## Calculated density of states near the Fermi level and maximum shift of a host atom: point defects in crystals that contain silicon

The table below collects the density of states near the Fermi level and maximum shift of a host atom for 14 point defects in crystals that contain silicon, computed with r2SCAN in the unnamed code.

<table>
<tr><th>crystal</th><th>crystal structure</th><th>defect</th><th>DOS within 0.4 eV of the Fermi level (states/eV per atom)</th><th>max. shift of a host atom (Å)</th></tr>
<tr><td>HfCoNiSi2</td><td>C2/m</td><td>Hf vacancy, cell of 29 atoms</td><td>0.6</td><td>0.079</td></tr>
<tr><td>Ti3Co3SiGe2</td><td>P-6</td><td>Co vacancy, cell of 26 atoms</td><td>0.7</td><td>0.148</td></tr>
<tr><td>ZrHfTi2Si8</td><td>Amm2</td><td>Si vacancy (site 4 of 6), cell of 35 atoms</td><td>0.3</td><td>0.105</td></tr>
<tr><td>NiPdSi2</td><td>Pmn2_1</td><td>Pd-on-Ni antisite, cell of 32 atoms</td><td>0.3</td><td>0.137</td></tr>
<tr><td>Mo3Si5Ge</td><td>Fmm2</td><td>Si vacancy (next to 3 Ge, 5 Mo and 2 Si), cell of 26 atoms</td><td>0.4</td><td>0.151</td></tr>
<tr><td>TaNb2SiC4</td><td>P3m1</td><td>Ta vacancy, cell of 31 atoms</td><td>0.4</td><td>0.125</td></tr>
<tr><td>SiGeSn</td><td>P3m1</td><td>Si vacancy (next to 3 Si and 1 Sn), cell of 23 atoms</td><td>0.2</td><td>2.019</td></tr>
<tr><td>LaSi2</td><td>I4_1/amd</td><td>Si vacancy, cell of 29 atoms</td><td>0.4</td><td>0.093</td></tr>
<tr><td>CoNi3Si8</td><td>R-3m</td><td>Ni vacancy (site 1 of 2), cell of 35 atoms</td><td>0.2</td><td>0.140</td></tr>
<tr><td>Ti6AlSiC4</td><td>P-6m2</td><td>C vacancy (site 2 of 2), cell of 47 atoms</td><td>0.3</td><td>0.073</td></tr>
<tr><td>Si8Ge5Sn</td><td>R3m</td><td>Ge-on-Si antisite (site 1 of 8), cell of 42 atoms</td><td>0.1</td><td>0.040</td></tr>
<tr><td>Co2NiSi6</td><td>Immm</td><td>Si vacancy (4-fold site), cell of 35 atoms</td><td>0.3</td><td>0.124</td></tr>
<tr><td>SiGe6Sn</td><td>P3m1</td><td>Ge interstitial, cell of 33 atoms</td><td>0.1</td><td>1.893</td></tr>
<tr><td>TiNbSi4</td><td>F222</td><td>Ti vacancy, cell of 35 atoms</td><td>0.3</td><td>0.139</td></tr>
</table>

Knowing the maximum shift of a host atom of one of these crystals wouldn't let us guess its density of states near the Fermi level with any confidence. Of all the crystals here, the Si vacancy in SiGeSn gives the largest maximum shift of a host atom, 2.019 Å, and the Ge-on-Si antisite in Si8Ge5Sn the smallest maximum shift of a host atom, 0.040 Å.